Scope: 8 films that contain oxygen. Quantities: band gap, electron affinity and ionisation energy. All were calculated with r2SCAN+rVV10 in VASP. Structures were not relaxed in these runs. They had been relaxed earlier with r2SCAN.

| crystal | crystal structure | film | band gap (eV) | electron affinity (eV) | ionisation energy (eV) |
|---|---|---|---|---|---|
| KClO3(010) | P2_1/m | 11.2 Å | 5.7 | 1.289 | 7.02 |
| Al2CO(11-20) | P-6m2 | 3.5 Å | 2.5 | 3.195 | 5.70 |
| ZrSiO4(110) | I4_1/amd | 9.4 Å | 4.7 | 3.445 | 8.15 |
| CdO(11-20) | wurtzite | 7.3 Å | 1.0 | 5.094 | 6.05 |
| NaCNO(11-20) | R3m | 8.6 Å | 5.0 | 1.333 | 6.37 |
| ZrGeO4(010) | P2_1/c | 4.7 Å | 3.5 | 4.371 | 7.82 |
| CaMoO4(001) | I4_1/a | 5.7 Å | 4.0 | 3.639 | 7.68 |
| In2O3(0001) | R-3c | 9.8 Å | 1.9 | 4.678 | 6.57 |

The band gap of KClO3(010) is the largest in the set (5.7 eV). The band gap of CdO(11-20) is the smallest (1.0 eV). Sorting by electron affinity roughly reverses the order by band gap. A larger electron affinity mostly means a smaller band gap. CaMoO4(001) and Al2CO(11-20) do not fit. With 3.639 eV against 3.195 eV, CaMoO4(001) has the larger electron affinity. Its band gap, 4.0 eV, is nonetheless larger than that of Al2CO(11-20), 2.5 eV.